**Poisson's ratio, lattice parameter a and Debye temperature across crystals with the fcc structure**

The table lists the Poisson's ratio, lattice parameter a and Debye temperature of 12 crystals with the fcc structure, calculated with PBEsol in Quantum ESPRESSO 7.5.

```
crystal,Poisson's ratio,a (Å),elastic Debye temperature (K)
Be,0.1456,3.1454,1271.1
Ir,0.2385,3.8302,448.9
Fe,0.2463,3.4066,699.1
Co,0.2863,3.4664,546.1
Re,0.2886,3.8802,410.5
Ni,0.2960,3.4618,521.7
Sc,0.3012,4.5501,324.9
Ca,0.3020,5.4534,216.6
Mn,0.3069,3.4591,613.9
Cu,0.3421,3.5625,381.3
Zr,0.3478,4.4638,259.7
Ti,0.3537,4.0564,365.9
```

At 0.3537, the Poisson's ratio of Ti is the highest in the set. Be has the lowest, 0.1456. Crystals with a higher Debye temperature mostly have a lower Poisson's ratio. The trend fails for Mn against Re: Mn leads in Debye temperature (613.9 K against 410.5 K), but its Poisson's ratio is higher (0.3069 against 0.2886).